We compute the lattice parameter c, density and mean nearest-neighbour distance of 6 crystals of space group P-31c with PET-OMAD-S, using UPET 0.3.1, and collect the results in the table. The column for mean atomic mass follows directly from each formula and involves no calculation of the crystal.

```
crystal   mean atomic mass (u)  c (Å)  density (g/cm³)  mean nearest-neighbour distance (Å)
Cr3O                     43.00   9.05              7.2                               1.9901
CaLiAlF6                 20.89   9.62              3.0                               1.8896
W3O                     141.88   9.83             17.6                               2.1900
Mo3O                     75.96   9.86              9.7                               2.1572
Ru3O                     79.80  10.41             10.9                               2.2267
SrGeTeS6                 53.36  13.04              3.6                               2.4492
```

Crystals with a higher mean atomic mass mostly have a higher density as well. An exception is SrGeTeS6, whose mean atomic mass of 53.36 u is higher than that of Cr3O (43.00 u), while its density, 3.6 g/cm³, is lower than that of Cr3O, 7.2 g/cm³.

With a volume per atom of 24.44 Å³ against 9.94 Å³, the atoms of SrGeTeS6 take up more room than those of Cr3O. This outweighs their greater mass and makes SrGeTeS6 the less dense crystal. W3O shows the highest density in the table (17.6 g/cm³), while CaLiAlF6 shows the lowest (3.0 g/cm³).